The table below lists the density and volume per atom of 10 crystals that contain nitrogen, as calculated with PET-OMat-S in UPET 0.3.1.

```
crystal,structure,density (g/cm³),volume per atom (Å³)
VMo2N3,Pmn2_1,8.2,9.7
RbInCuN2,P-4m2,4.8,20.3
Ga4As3N,P-43m,5.3,20.2
AlGa3PN3,Cm,4.8,13.5
Ta2WN3,P-6m2,15.1,10.8
ScAlIn2N4,C2,6.4,11.6
Al2Ga3N5,Imm2,4.9,11.3
Ga2InB3N6,P3m1,5.5,9.4
Ti2WN3,Immm,9.1,9.8
Y2AlGaN4,I-4,5.1,13.3
```

Taken as a whole, the data suggest that a larger volume per atom is usually accompanied by a lower density. An exception is Ta2WN3 compared with Ga2InB3N6: its volume per atom is larger, 10.8 Å³ against 9.4 Å³, yet its density, 15.1 g/cm³, is higher than the 5.5 g/cm³ of Ga2InB3N6. For Ta2WN3, the mean atomic mass is 97.96 u, while for Ga2InB3N6 it is 30.89 u. This difference accounts for the greater density of Ta2WN3, despite its larger volume per atom.